# Indium-doped crystals: substitution energy and change in volume per atom

Here we compare 13 indium-doped crystals. We calculate their substitution energy and change in volume per atom with r2SCAN, using VASP.

| crystal | crystal structure | defect | substitution energy (eV) | change in volume (%) |
|---|---|---|---|---|
| Cs2PtBr6 | Fm-3m | In-doped, cell of 36 atoms | -1.25 | 0.2 |
| Ti3Sb | Pm-3n | In-doped, cell of 32 atoms | 1.00 | 0.3 |
| HfSn3S8 | R-3m | In-doped, cell of 24 atoms | 0.56 | 0.3 |
| CdHgTeSe | P3m1 | In-doped, cell of 36 atoms | 0.22 | 0.8 |
| Al6GaSbP6 | R3m | In-doped, cell of 42 atoms | 0.81 | 0.8 |
| KHgAs | P6_3/mmc | In-doped, cell of 24 atoms | 0.21 | 1.1 |
| MgCdHgS3 | P3m1 | In-doped, cell of 24 atoms | -0.40 | 1.3 |
| Si5C3 | P-43m | In-doped, cell of 32 atoms | 4.52 | 1.6 |
| Sc4Ge3 | I-43d | In-doped, cell of 28 atoms | 1.60 | 1.6 |
| Ti3Ga | P6_3/mmc | In-doped, cell of 24 atoms | 0.82 | 1.9 |
| TiAl6W | C2/m | In-doped, cell of 24 atoms | 1.20 | 2.1 |
| ZnHgS2 | P3m1 | In-doped, cell of 36 atoms | 1.15 | 2.5 |
| W2MoSi6 | Fmmm | In-doped, cell of 27 atoms | 2.32 | 2.5 |

We find the highest substitution energy for In-doped Si5C3, at 4.52 eV, and the lowest substitution energy for In-doped Cs2PtBr6, at -1.25 eV. Where the change in volume per atom is larger, the substitution energy tends to be higher too. In-doped MgCdHgS3 and In-doped Ti3Sb break the tendency. The change in volume per atom is larger for In-doped MgCdHgS3 (1.3 %, against 0.3 %), while the substitution energy is lower for In-doped MgCdHgS3 (-0.40 eV, against 1.00 eV). All defects here carry no charge. We compute their energies for atoms exchanged with the pure elements.